# Films with (100) faces: density of states near the Fermi level and work function

Density of states near the Fermi level and work function, calculated with PBEsol in GPAW 26.7.0, for 13 films with (100) faces. Values are below.

| crystal | crystal structure | film | DOS within 0.2 eV of the Fermi level (states/eV per atom) | work function (eV) |
|---|---|---|---|---|
| CoW3Mo(100) | – | 13 Å, Co at the surface | 0.78 | 4.96 |
| La2CdRh2(100) | P4/mbm | 11.4 Å | 0.59 | 2.66 |
| Ta5Nb(100) | P2/m | 11.4 Å | 1.12 | 4.06 |
| Hf2Ge3Pb(100) | – | 8 Å, Pb at the surface | 0.58 | 4.29 |
| MoSi2(100) | – | 8 Å, Mo at the surface | 0.58 | 4.86 |
| WMoSi4(100) | Cmmm | 4.5 Å | 0.73 | 4.32 |
| Al4Ag(100) | C2/m | 4.1 Å | 0.41 | 4.06 |
| NiPdSi2(100) | Pmn2_1 | 8.5 Å | 0.41 | 4.80 |
| TiGa3(100) | I4/mmm | 7.5 Å | 0.73 | 4.43 |
| RuAsN(100) | Pmn2_1 | 7.1 Å | 0.55 | 4.47 |
| Sn(100) | – | 9 Å, Sn at the surface | 0.49 | 4.20 |
| Hf4CdPt(100) | C2/m | 11.3 Å | 1.27 | 4.25 |
| ZrPtSi2(100) | Pmn2_1 | 4.1 Å | 0.48 | 4.53 |

La2CdRh2(100) and Hf2Ge3Pb(100) barely differ in density of states near the Fermi level (0.59 states/eV per atom, 0.58 states/eV per atom). In work function they are well apart (2.66 eV, 4.29 eV). No clear link between density of states near the Fermi level and work function in this table.